The table below lists the ionisation energy, surface energy, electron affinity and band gap of 19 films that contain gallium, all calculated with PBEsol in VASP 6.6.1.

| crystal | crystal structure | film | ionisation energy (eV) | surface energy (J/m²) | electron affinity (eV) | band gap (eV) |
|---|---|---|---|---|---|---|
| ScGaN2(11-20) | R-3m | 9.3 Å | 4.06 | 2.3 | 2.9 | 1.160 |
| GaAl3N4(11-20) | P3m1 | 6.3 Å | 5.87 | 2.3 | 3.4 | 2.483 |
| GaAlN2(11-20) | P3m1 | 4.7 Å | 5.51 | 2.2 | 3.9 | 1.599 |
| Al2Ga3As5(010) | Cm | 6.0 Å | 5.16 | 0.8 | 5.0 | 0.184 |
| Ga4InAs2P3(010) | Cm | 5.9 Å | 5.18 | 0.8 | 4.9 | 0.271 |
| AlGa2As3(010) | Cm | 12.1 Å | 5.04 | 0.8 | 4.2 | 0.858 |
| Ga2AsP(11-20) | R3m | 9.8 Å | 5.10 | 0.8 | 4.4 | 0.744 |
| GaBiO3(11-20) | R3c | 5.5 Å | 5.20 | 0.8 | 2.7 | 2.470 |
| GaAlP2(110) | I-42d | 3.9 Å | 5.81 | 0.8 | 3.9 | 1.958 |
| AlGa3AsP3(11-20) | R3m | 3.9 Å | 5.60 | 0.7 | 3.8 | 1.780 |
| GaIn3As2P2(010) | Cm | 6.2 Å | 5.10 | 0.7 | 4.7 | 0.412 |
| AlGaInSb2P(110) | C222_1 | 17.2 Å | 4.49 | 0.6 | 3.7 | 0.748 |
| GaAlAs2(100) | Pmn2_1 | 4.0 Å | 5.45 | 0.6 | 3.8 | 1.670 |
| Al4GaSb5(100) | Imm2 | 4.4 Å | 5.09 | 0.5 | 3.8 | 1.300 |
| Ga3In2SbAs4(11-20) | R3m | 8.4 Å | 4.87 | 0.5 | 4.0 | 0.912 |
| AlGaS3(010) | Cc | 9.6 Å | 6.38 | 0.5 | 4.3 | 2.070 |
| Ga3In2Sb5(11-20) | R3m | 8.9 Å | 4.58 | 0.5 | 4.0 | 0.593 |
| Ga3Sb2As(110) | Cmc2_1 | 4.1 Å | 5.30 | 0.5 | 3.8 | 1.529 |
| GaAgTeSe(010) | Cc | 4.3 Å | 5.74 | 0.3 | 3.8 | 1.986 |

Looking at band gap alone, GaAl3N4(11-20) leads with 2.483 eV, and Al2Ga3As5(010) trails with 0.184 eV. Where the band gap is larger, the ionisation energy is mostly higher too. ScGaN2(11-20) and Al2Ga3As5(010) go against this tendency. ScGaN2(11-20) has the larger band gap (1.160 eV against 0.184 eV), yet its ionisation energy is lower than that of Al2Ga3As5(010): 4.06 eV compared with 5.16 eV. On average, the band gap comes to 0.587 eV for the 5 crystals that contain indium, and to 1.556 eV for the rest.